# Calculated density, effective hole mass and effective electron mass of crystals that contain arsenic

All entries are calculated values: the density, effective hole mass and effective electron mass of 13 crystals that contain arsenic, computed with PBE using VASP.

```
crystal            density (g/cm³)  hole mass (mₑ)  electron mass (mₑ)
AlGa2In3AsP5 (P1)             4.28            0.16               0.075
Al7As3P4 (R3m)                2.90            0.31               0.330
Al6Ga2As7P (Cm)               3.83            0.20               0.102
Al3Sb2As (P3m1)               3.95            0.17               0.083
Ga2BAsN4 (Pm)                 5.49            0.89               0.428
KMg4AsO3 (P-6m2)              2.64            0.82               0.172
Al2In4AsP5 (Pm)               4.14            0.37               0.085
GaAlAs2 (P3m1)                4.33            0.14               0.056
Al3Sb2As (P-4m2)              3.96            0.17               0.114
Ba2TaAsO6 (Fm-3m)             7.13            0.34               0.629
Y3ZnTlAsP3 (R3m)              4.21            0.83               0.727
Al3Ga2As5 (R3m)               4.18            0.15               0.061
Al2GaAs3 (P3m1)               4.08            0.16               0.068
```

Among these crystals, Ba2TaAsO6 has the highest density (7.13 g/cm³) and KMg4AsO3 the lowest density (2.64 g/cm³). The effective hole mass shows no systematic dependence on the density for these crystals. Al2In4AsP5 and Y3ZnTlAsP3 have nearly the same density (4.14 g/cm³ and 4.21 g/cm³) but clearly different effective hole masses (0.37 mₑ and 0.83 mₑ).

With PBE, volumes usually come out slightly too large, and densities correspondingly slightly too low.